**Calculated density and mean nearest-neighbour distance of crystals that contain phosphorus**

For 11 crystals that contain phosphorus, we calculated the density and mean nearest-neighbour distance with GFN1-xTB in tblite, and the results are collected in the table below. Only the mean atomic mass is derived from the formula, not from the calculations.

\begin{tabular}{lrrr}
\hline
crystal & density (g/cm³) & mean nearest-neighbour distance (Å) & mean atomic mass (u) \\
\hline
B5As2P2N (R3m) & 4.124 & 1.88 & 27.98 \\
Al3BP4 (P-43m) & 2.352 & 2.24 & 26.96 \\
Al5BP6 (Cm) & 2.322 & 2.26 & 27.63 \\
Al4SbAsP2 (Cm) & 3.433 & 2.39 & 45.82 \\
Al3GaAs2P2 (R3m) & 3.450 & 2.39 & 45.31 \\
AlGaInP3 (C222) & 3.641 & 2.43 & 50.74 \\
Al4In2As3P3 (P3m1) & 3.958 & 2.43 & 54.60 \\
AlGa2SbP4 (P-4m2) & 3.663 & 2.45 & 51.51 \\
Ga6SbAs4P (P3m1) & 4.911 & 2.50 & 72.56 \\
AlIn3AsP3 (R3m) & 4.456 & 2.52 & 67.41 \\
In4As3P (I2\_12\_12\_1) & 5.369 & 2.61 & 89.38 \\
\hline
\end{tabular}

Of all entries, In4As3P has the largest mean nearest-neighbour distance (2.61 Å) and B5As2P2N the smallest (1.88 Å). A larger mean nearest-neighbour distance is, for most entries, accompanied by a higher mean atomic mass. Exceptions do occur. Al3BP4 has a larger mean nearest-neighbour distance than B5As2P2N (2.24 Å against 1.88 Å), yet its mean atomic mass is lower (26.96 u against 27.98 u).